### Band gap, minimum optical phonon frequency and mean nearest-neighbour distance of crystals that contain tellurium

The following table gives calculated values of band gap, minimum optical phonon frequency and mean nearest-neighbour distance for 7 crystals that contain tellurium. All calculations used PBE and were run in SIESTA.

```
crystal,structure,band gap (eV),min. optical phonon at Γ (cm⁻¹),mean nearest-neighbour distance (Å)
Sc3Te3N,P-62m,0.00,38,2.446
Mg2HgTe2Se,I-4m2,0.91,34,2.745
ZnCdTe2,R3m,0.68,31,2.754
AlCuTe2,P3m1,0.00,31,2.601
ZnCd4TeSe4,R3m,0.00,21,2.664
HgZnTe2,P3m1,0.00,19,2.772
HgTe,wurtzite,0.00,14,2.840
```

- The mean nearest-neighbour distance ranges from 2.446 Å for Sc3Te3N to 2.840 Å for HgTe.
- As a rule, though not without exception, a crystal with a larger mean nearest-neighbour distance has a lower minimum optical phonon frequency.
- An exception: Mg2HgTe2Se has a larger mean nearest-neighbour distance than AlCuTe2 (2.745 Å and 2.601 Å), but the minimum optical phonon frequency of Mg2HgTe2Se, 34 cm⁻¹, is higher than that of AlCuTe2, 31 cm⁻¹.